The table lists the defect formation energy and maximum gap near the Fermi level of 16 point defects in crystals that contain titanium, as calculated with PBE in GPAW.

<table>
<tr><th>crystal</th><th>crystal structure</th><th>defect</th><th>defect formation energy (eV)</th><th>max. gap near the Fermi level (eV)</th></tr>
<tr><td>TiSiC2</td><td>P3m1</td><td>C interstitial, cell of 37 atoms</td><td>1.922</td><td>0.3</td></tr>
<tr><td>Ti2VGeO8</td><td>Cmm2</td><td>Ge-on-Ti antisite (site 1 of 2), cell of 24 atoms</td><td>4.180</td><td>0.6</td></tr>
<tr><td>HfTiS4</td><td>Pc</td><td>Hf-on-Ti antisite, cell of 24 atoms</td><td>-0.938</td><td>0.7</td></tr>
<tr><td>TiSi5C6</td><td>P3m1</td><td>Si vacancy (site 1 of 5), cell of 47 atoms</td><td>6.708</td><td>0.7</td></tr>
<tr><td>TiPbSO2</td><td>P4mm</td><td>Pb vacancy, cell of 29 atoms</td><td>2.730</td><td>1.2</td></tr>
<tr><td>Ti2SnPb3O9</td><td>Pm</td><td>Pb vacancy (site 3 of 3), cell of 29 atoms</td><td>3.683</td><td>1.4</td></tr>
<tr><td>ZrTi2Pb3O9</td><td>Pmm2</td><td>O vacancy (site 6 of 6), cell of 29 atoms</td><td>5.007</td><td>1.7</td></tr>
<tr><td>SrTiO3</td><td>cubic perovskite</td><td>Sr vacancy, cell of 34 atoms</td><td>8.300</td><td>1.8</td></tr>
<tr><td>HfTiSi2O8</td><td>Cmmm</td><td>O interstitial, cell of 25 atoms</td><td>1.748</td><td>1.9</td></tr>
<tr><td>BaSrTi2O6</td><td>I4mm</td><td>O vacancy (6-fold site), cell of 39 atoms</td><td>5.060</td><td>2.0</td></tr>
<tr><td>ZrTiO4</td><td>Pnc2</td><td>Zr vacancy, cell of 23 atoms</td><td>16.150</td><td>2.3</td></tr>
<tr><td>Hf2TiSiO8</td><td>Cmm2</td><td>O vacancy (site 3 of 4), cell of 23 atoms</td><td>5.686</td><td>2.4</td></tr>
<tr><td>TiO2</td><td>Pnma</td><td>O vacancy (3-fold site), cell of 23 atoms</td><td>0.480</td><td>2.6</td></tr>
<tr><td>ZrHfTi2O8</td><td>I-4m2</td><td>O vacancy (site 2 of 2), cell of 35 atoms</td><td>5.745</td><td>2.7</td></tr>
<tr><td>HfTiO4</td><td>P2_1/m</td><td>O vacancy (2-fold site), cell of 23 atoms</td><td>5.465</td><td>2.8</td></tr>
<tr><td>BaTiSi3O9</td><td>P-6c2</td><td>Ba interstitial, cell of 29 atoms</td><td>0.811</td><td>4.1</td></tr>
</table>

There is no clear tendency linking the defect formation energy to the maximum gap near the Fermi level here. The 13 crystals that contain oxygen have a mean maximum gap near the Fermi level of 2.1 eV, while the others have a mean of 0.6 eV. The defects are neutral, and their energies refer to atoms exchanged with the pure elements.